Using CP2K 2026.2 at the PBE level, we obtain the degree of spin polarisation near the Fermi level and net spin moment per atom of 9 crystals that contain niobium, listed in the table. Before these calculations, we relax the crystal structures with PBEsol. We compute the mean atomic mass from the formula rather than from the simulations.

```json
[
  {"crystal": "NbVMn2O6", "structure": "R3", "mean atomic mass (u)": 34.97, "degree of spin polarisation (%)": 99, "net moment per atom (μB)": 1.20},
  {"crystal": "TiNbCo2", "structure": "P4/mmm", "mean atomic mass (u)": 64.66, "degree of spin polarisation (%)": 65, "net moment per atom (μB)": 0.69},
  {"crystal": "NbFeCoSi", "structure": "F-43m", "mean atomic mass (u)": 58.94, "degree of spin polarisation (%)": 90, "net moment per atom (μB)": 0.49},
  {"crystal": "NbCrCN", "structure": "R3m", "mean atomic mass (u)": 42.73, "degree of spin polarisation (%)": 33, "net moment per atom (μB)": 0.48},
  {"crystal": "NbVO4", "structure": "P-4m2", "mean atomic mass (u)": 34.64, "degree of spin polarisation (%)": 79, "net moment per atom (μB)": 0.33},
  {"crystal": "NbCo4W", "structure": "F-43m", "mean atomic mass (u)": 85.41, "degree of spin polarisation (%)": 14, "net moment per atom (μB)": 0.29},
  {"crystal": "TiNbCo4", "structure": "F-43m", "mean atomic mass (u)": 62.75, "degree of spin polarisation (%)": 14, "net moment per atom (μB)": 0.25},
  {"crystal": "NbVC2", "structure": "P-6m2", "mean atomic mass (u)": 41.97, "degree of spin polarisation (%)": 4, "net moment per atom (μB)": 0.15},
  {"crystal": "TiNbO4", "structure": "I-4m2", "mean atomic mass (u)": 34.13, "degree of spin polarisation (%)": 65, "net moment per atom (μB)": 0.10}
]
```

Crystals with a larger net spin moment per atom mostly have a higher degree of spin polarisation near the Fermi level as well. A comparison of NbCo4W and TiNbO4 runs against this tendency. NbCo4W has the larger net spin moment per atom of the two (0.29 μB against 0.10 μB), while its degree of spin polarisation near the Fermi level (14 %) is lower than that of TiNbO4 (65 %). The net spin moment per atom is largest for NbVMn2O6, at 1.20 μB, and smallest for TiNbO4, at 0.10 μB.